The following table gives Poisson's ratio and formation energy for 17 crystals that contain aluminium. These are calculated values, obtained with MACE at the MACE-MPA-0 level.

| crystal | structure | Poisson's ratio | formation energy (eV/atom) |
|---|---|---|---|
| ScZrAl6 | Fm-3m | 0.2404 | −0.46 |
| Al3In2Sb4As | Imm2 | 0.3026 | −0.17 |
| AlIr | CsCl type | 0.3184 | −0.96 |
| Al2GaInS6 | Cm | 0.3082 | −0.80 |
| NbAl2Co | I-4m2 | 0.4009 | −0.24 |
| NbAl2SbO8 | Cm | 0.3075 | −2.54 |
| Sc2AlIn2N5 | C2/m | 0.2544 | −0.85 |
| TiNbAlC | P-6m2 | 0.2475 | −0.66 |
| GaAlSb2 | Pmn2_1 | 0.2865 | −0.17 |
| BaSrAl4Ga4 | C2/m | 0.2572 | −0.38 |
| AlGaInSb2As | Cm | 0.2898 | −0.20 |
| MnAl2Re3 | Amm2 | 0.2905 | −0.25 |
| Hf3V2Al3 | P6_3/mcm | 0.3522 | −0.28 |
| Ti12AlIn3N4 | Im-3m | 0.2468 | −0.94 |
| Al4Ni2PtIr | Pmm2 | 0.3765 | −0.79 |
| ScAlGa2O6 | R3 | 0.3014 | −2.67 |
| AlPd | CsCl type | 0.3743 | −0.88 |

- Comparing Poisson's ratio with formation energy across the table shows no obvious pattern.
- Although the Poisson's ratio of Al3In2Sb4As (0.3026) is close to that of NbAl2SbO8 (0.3075), their formation energies differ markedly: −0.17 eV/atom against −2.54 eV/atom.
- Of the crystals listed, NbAl2Co has the highest Poisson's ratio (0.4009) and ScZrAl6 the lowest (0.2404).
- The 3 crystals that contain scandium have a mean Poisson's ratio of 0.2654, against 0.3114 for the remainder.